Data set: lattice parameter c and volume per atom of crystals of space group I4/mmm that contain antimony

Each row of the table corresponds to one of 9 crystals of space group I4/mmm that contain antimony and gives its lattice parameter c and volume per atom. The values were calculated with HSE06 using the unnamed plane-wave code.

```
crystal     c (Å)  volume per atom (Å³)
Ni4CuSn2Sb  10.21                  16.4
InCo4Sn2Sb  10.28                  16.8
GaNi4Sn2Sb  10.52                  16.9
InNi4Sn2Sb  10.62                  17.6
InCu4Sn2Sb  10.97                  20.0
Gd2SbO2     13.49                  20.3
InPd4Sn2Sb  11.10                  20.6
InAu4Sn2Sb  11.46                  23.1
InAg4Sn2Sb  11.58                  23.9
```

Among the crystals listed, the largest lattice parameter c belongs to Gd2SbO2 (13.49 Å) and the smallest lattice parameter c to Ni4CuSn2Sb (10.21 Å). As a rule, though not without exceptions, the crystals whose volume per atom is larger are also those whose lattice parameter c is larger.

Set against Gd2SbO2, InAu4Sn2Sb breaks the pattern: with 23.1 Å³ its volume per atom is larger than the 20.3 Å³ of Gd2SbO2, but with 11.46 Å its lattice parameter c is smaller than the 13.49 Å of Gd2SbO2. Taken together, the 3 crystals in the table that contain nickel reach a mean lattice parameter c of 10.45 Å, while the others average 11.48 Å.

Whether every crystal in this set can be made is not something these calculations reveal, and some of the structures exist only on paper.